Tabulated density of states near the Fermi level and density of crystals of two elements

For 9 crystals of two elements, the density of states near the Fermi level and density were calculated with SCAN in VASP 6.6.1. The results are given in the following table.

```
crystal             DOS within 0.2 eV of the Fermi level (states/eV per atom)  density (g/cm³)
MnNi3 (Cu3Au type)                                                       0.45             8.71
NbC (WC type)                                                            0.80             7.42
Al3Ni (Pmmm)                                                             0.36             4.23
HgPt3 (Cu3Au type)                                                       0.97            20.43
WMo (Ama2)                                                               0.41            14.68
TaC2 (P6/mmm)                                                            0.43            12.44
ZrSi (rock salt)                                                         0.22             5.06
CoW (WC type)                                                            0.87            15.49
MnCo (CsCl type)                                                         0.78             8.29
```

At 20.43 g/cm³, the density of HgPt3 is the highest in this set. That of Al3Ni, at 4.23 g/cm³, is the lowest. In general, crystals with a higher density of states near the Fermi level also have a higher density, although the relation is not strict. The tendency is not followed by NbC and WMo. Here NbC has the higher density of states near the Fermi level, 0.80 states/eV per atom compared with 0.41 states/eV per atom, while its density of 7.42 g/cm³ is lower than the value of 14.68 g/cm³ for WMo.